### Crystals that contain tin: calculated Debye temperature, density of states near the Fermi level and maximum zone-centre phonon frequency without LO shift

Below are 15 crystals that contain tin with their Debye temperature, density of states near the Fermi level and maximum zone-centre phonon frequency without LO shift, as calculated using CP2K with PBE.

| crystal | elastic Debye temperature (K) | DOS within 0.2 eV of the Fermi level (states/eV per atom) | max. phonon at Γ, no LO shift (cm⁻¹) |
|---|---|---|---|
| WSnO4 (P4/mmm) | 493.77 | 0.6 | 570 |
| LaPd2Sn (P4/mmm) | 178.00 | 0.5 | 139 |
| Hf2GeSn (R3m) | 235.53 | 0.5 | 202 |
| LaIn2Sn (P4/mmm) | 200.81 | 0.5 | 143 |
| CoNi2Sn6 (I4/mmm) | 246.04 | 0.5 | 176 |
| CuPd3Sn2 (Immm) | 209.94 | 0.4 | 184 |
| InAuSn2 (P-3m1) | 133.07 | 0.4 | 123 |
| PtSn2 (fluorite) | 183.79 | 0.4 | 136 |
| SnPb3 (R3m) | 119.49 | 0.2 | 133 |
| Ge3Sn3Pb4 (Imm2) | 157.19 | 0.2 | 204 |
| CdSnSeS (P4/mmm) | 250.04 | 0.2 | 142 |
| GeSn2Pb (Pmm2) | 176.91 | 0.2 | 185 |
| Si3GeSn2 (Imm2) | 349.68 | 0.1 | 411 |
| GeSn (zinc blende) | 247.16 | 0.1 | 214 |
| Si2Ge3Sn (P3m1) | 353.35 | 0.0 | 381 |

The highest Debye temperature in the table belongs to WSnO4 (493.77 K), the lowest to SnPb3 (119.49 K). Where maximum zone-centre phonon frequency without LO shift is higher, Debye temperature is usually higher too.

Compare Ge3Sn3Pb4 with CdSnSeS. The maximum zone-centre phonon frequency without LO shift of Ge3Sn3Pb4 is higher (204 cm⁻¹ against 142 cm⁻¹), yet its Debye temperature (157.19 K) is lower than that of CdSnSeS (250.04 K). Likewise, GeSn2Pb shows a higher maximum zone-centre phonon frequency without LO shift than LaIn2Sn (185 cm⁻¹ vs. 143 cm⁻¹), while its Debye temperature is lower (176.91 K vs. 200.81 K).